**Density of states near the Fermi level and work function of films that contain molybdenum**

Below are 7 films that contain molybdenum. For each one the density of states near the Fermi level and work function were calculated with revPBE, using SIESTA 5.4.2. Structure relaxation was done earlier, with PBE.

```
crystal          crystal structure    film  DOS within 0.2 eV of the Fermi level (states/eV per atom)  work function (eV)
W4Mo(010)                     Fmmm   4.5 Å                                                        1.0                 4.2
TiCo2MoSi2(100)             Pmn2_1   5.4 Å                                                        1.1                 4.2
ZrMoN2(11-20)                P-6m2   5.5 Å                                                        0.3                 2.8
TaNbMo3(11-20)                 R3m   6.8 Å                                                        1.1                 4.2
Mo2C(010)                     Pbcn   9.1 Å                                                        0.7                 3.6
IrMoO5(010)                   Amm2   7.9 Å                                                        0.3                 5.1
ZrMoTe8(100)                  P422  13.1 Å                                                        0.6                 4.6
```

IrMoO5(010) has the largest work function in the table, 5.1 eV. The smallest work function belongs to ZrMoN2(11-20), with 2.8 eV. There is no clear connection between the work function and the density of states near the Fermi level in these data.